### Table of calculated volume per atom, minimum direct gap and density for crystals of three elements

Listed below are the volume per atom, minimum direct gap and density of 10 crystals of three elements, as calculated with PBE using VASP.

| crystal | volume per atom (Å³) | minimum direct gap (eV) | density (g/cm³) |
|---|---|---|---|
| ZrMo2O8 (C2/c) | 13.509 | 3.0 | 4.59 |
| Y2InN3 (I4/mmm) | 14.261 | 0.8 | 6.49 |
| Pb2SeS (P2_1/m) | 28.546 | 0.5 | 7.64 |
| Mg3Zn5O8 (C2) | 12.871 | 1.7 | 4.26 |
| Pb3Se2S (P-3m1) | 29.034 | 0.4 | 7.74 |
| Mg4CdTe5 (R3m) | 34.811 | 1.6 | 4.04 |
| Mg3ZnS4 (Cmmm) | 17.545 | 1.4 | 3.15 |
| CdPb2As2 (Cmc2_1) | 28.714 | 0.5 | 7.83 |
| ZrHfO4 (R-3m) | 11.024 | 3.6 | 8.38 |
| LiInS2 (Pna2_1) | 23.395 | 2.2 | 3.30 |

The minimum direct gap ranges from 0.4 eV for Pb3Se2S to 3.6 eV for ZrHfO4. Where the volume per atom is larger, the minimum direct gap is mostly smaller. Counter to this tendency, the minimum direct gap of Mg4CdTe5 (1.6 eV) is larger than that of Pb2SeS (0.5 eV), even though the volume per atom of Mg4CdTe5 is larger (34.811 Å³ vs 28.546 Å³). A mean minimum direct gap of 2.8 eV is obtained for the 3 crystals that contain oxygen, compared with 1.1 eV for the rest.